We look at the effective hole mass, static permittivity and refractive index of 10 crystals of space group R-3m. The numbers are calculated, not measured. The method is r2SCAN, and the program is the unnamed code.

```json
[
  {"crystal": "ScInN2", "hole mass (mₑ)": 0.4, "static relative permittivity": 40.1, "long-wavelength refractive index": 2.85},
  {"crystal": "YGaN2", "hole mass (mₑ)": 0.7, "static relative permittivity": 54.8, "long-wavelength refractive index": 2.84},
  {"crystal": "YScIn2N4", "hole mass (mₑ)": 0.6, "static relative permittivity": 41.8, "long-wavelength refractive index": 2.84},
  {"crystal": "ZrSi5N8", "hole mass (mₑ)": 0.7, "static relative permittivity": 22.8, "long-wavelength refractive index": 2.43},
  {"crystal": "Si5PbN8", "hole mass (mₑ)": 1.0, "static relative permittivity": 15.7, "long-wavelength refractive index": 2.40},
  {"crystal": "HfSi5N8", "hole mass (mₑ)": 0.6, "static relative permittivity": 19.5, "long-wavelength refractive index": 2.39},
  {"crystal": "Ca3LiMgB3N6", "hole mass (mₑ)": 0.8, "static relative permittivity": 15.2, "long-wavelength refractive index": 2.04},
  {"crystal": "MgZnO2", "hole mass (mₑ)": 1.2, "static relative permittivity": 15.7, "long-wavelength refractive index": 1.94},
  {"crystal": "MgCN2", "hole mass (mₑ)": 1.2, "static relative permittivity": 8.1, "long-wavelength refractive index": 1.79},
  {"crystal": "LiAlO2", "hole mass (mₑ)": 1.7, "static relative permittivity": 11.0, "long-wavelength refractive index": 1.71}
]
```

The largest effective hole mass in the table is that of LiAlO2. The smallest is that of ScInN2. Crystals with a larger effective hole mass mostly have a lower refractive index. This is a tendency, not a strict rule. One exception is YGaN2 against HfSi5N8. YGaN2 has the larger effective hole mass (0.7 mₑ against 0.6 mₑ). Yet its refractive index is higher: 2.84 against 2.39.